# Crystals of space group I4mm: computed densities of states near the Fermi level

For 8 crystals of space group I4mm, the densities of states near the Fermi level were obtained from PBEsol calculations carried out in SIESTA, and the results are compiled below. The values of the mean atomic mass are derived from the composition alone and are not results of the calculations.

| crystal | mean atomic mass (u) | DOS within 0.2 eV of the Fermi level (states/eV per atom) |
|---|---|---|
| GaCuRu | 78 | 0.953 |
| VWGe | 102 | 0.922 |
| TaVS5 | 56 | 0.589 |
| BaCuPbO4 | 67 | 0.376 |
| SrCuPbO4 | 60 | 0.320 |
| CaCuPbO4 | 54 | 0.293 |
| AlCu2Ag2 | 74 | 0.255 |
| LaScNiO4 | 44 | 0.250 |

In most cases, the mean atomic mass is higher where the density of states near the Fermi level is higher. This tendency is not followed by TaVS5 and AlCu2Ag2. Although the density of states near the Fermi level of TaVS5 is higher (0.589 states/eV per atom against 0.255 states/eV per atom), its mean atomic mass of 56 u is lower than the 74 u of AlCu2Ag2. Averaged over the 4 crystals that contain oxygen, the density of states near the Fermi level amounts to 0.310 states/eV per atom. The average over the rest of the table is 0.680 states/eV per atom. A steady rise in density of states near the Fermi level is observed along the series CaCuPbO4 0.293 states/eV per atom, SrCuPbO4 0.320 states/eV per atom, BaCuPbO4 0.376 states/eV per atom, in which one element is exchanged for successively heavier members of the same group.